Computed density of states near the Fermi level and maximum atomic spin moment for point defects in crystals that contain manganese

The table lists the density of states near the Fermi level and maximum atomic spin moment of 8 point defects in crystals that contain manganese, calculated with PBEsol in CP2K.

```json
[
  {"crystal": "MnPtSb", "crystal structure": "half-Heusler", "defect": "As-doped, cell of 24 atoms", "DOS within 0.4 eV of the Fermi level (states/eV per atom)": 0.29, "max. spin moment of an atom (μB)": 4.26},
  {"crystal": "MnNiGe", "crystal structure": "P6_3/mmc", "defect": "25% Au", "DOS within 0.4 eV of the Fermi level (states/eV per atom)": 0.59, "max. spin moment of an atom (μB)": 3.86},
  {"crystal": "BaMn2As2", "crystal structure": "I4/mmm", "defect": "Y-doped, cell of 25 atoms", "DOS within 0.4 eV of the Fermi level (states/eV per atom)": 0.60, "max. spin moment of an atom (μB)": 3.69},
  {"crystal": "MnRhAs", "crystal structure": "P-62m", "defect": "11.1% Cu", "DOS within 0.4 eV of the Fermi level (states/eV per atom)": 0.52, "max. spin moment of an atom (μB)": 3.66},
  {"crystal": "MnNi6Pd", "crystal structure": "P4/mmm", "defect": "16.7% Zn", "DOS within 0.4 eV of the Fermi level (states/eV per atom)": 1.20, "max. spin moment of an atom (μB)": 3.38},
  {"crystal": "MnCoTeC", "crystal structure": "Pmn2_1", "defect": "P-doped, cell of 32 atoms", "DOS within 0.4 eV of the Fermi level (states/eV per atom)": 0.61, "max. spin moment of an atom (μB)": 2.98},
  {"crystal": "SrMn2P2", "crystal structure": "P-3m1", "defect": "Mn vacancy, cell of 29 atoms", "DOS within 0.4 eV of the Fermi level (states/eV per atom)": 0.68, "max. spin moment of an atom (μB)": 2.51},
  {"crystal": "CsMn2P2", "crystal structure": "I4/mmm", "defect": "25% As", "DOS within 0.4 eV of the Fermi level (states/eV per atom)": 0.61, "max. spin moment of an atom (μB)": 2.07}
]
```

- Crystals with a larger maximum atomic spin moment tend to have a lower density of states near the Fermi level.
- The tendency does not hold for MnNi6Pd with 16.7% Zn and CsMn2P2 with 25% As. Although MnNi6Pd with 16.7% Zn has a larger maximum atomic spin moment, 3.38 μB against 2.07 μB, its density of states near the Fermi level of 1.20 states/eV per atom is higher than the 0.61 states/eV per atom of CsMn2P2 with 25% As.
- The highest density of states near the Fermi level in the table belongs to MnNi6Pd with 16.7% Zn, at 1.20 states/eV per atom, and the lowest to As-doped MnPtSb, at 0.29 states/eV per atom.